# Survey of films with (11-20) faces with respect to surface energy and work function

This section reports calculated surface energy and work function for 11 films with (11-20) faces. All values were obtained with r2SCAN as implemented in VASP.

| crystal | crystal structure | film | surface energy (J/m²) | work function (eV) |
|---|---|---|---|---|
| LuB2(11-20) | P6/mmm | 9.6 Å | 2.63 | 3.4 |
| VGe2(11-20) | P6_222 | 8.7 Å | 1.30 | 4.3 |
| WO3(11-20) | P6/mmm | 5.0 Å | 2.12 | 5.9 |
| Al3Ni2(11-20) | P-3m1 | 4.0 Å | 1.88 | 4.6 |
| ZrTiN2(11-20) | R-3m | 7.8 Å | 2.80 | 2.7 |
| NaMoO2(11-20) | R-3m | 7.1 Å | 1.27 | 2.5 |
| ScCu2N2Cl(11-20) | P-6m2 | 9.5 Å | 0.56 | 4.8 |
| HfTaN2(11-20) | P-6m2 | 4.5 Å | 2.53 | 4.1 |
| CaSi2(11-20) | R-3m | 5.8 Å | 0.87 | 3.7 |
| Al3Ir(11-20) | R-3m | 8.6 Å | 1.62 | 4.3 |
| CuIr(11-20) | R-3m | 4.0 Å | 2.48 | 4.4 |

At the two ends of the range in work function are NaMoO2(11-20), with 2.5 eV, and WO3(11-20), with 5.9 eV. The surface energy and the work function do not appear to be related in any systematic way here.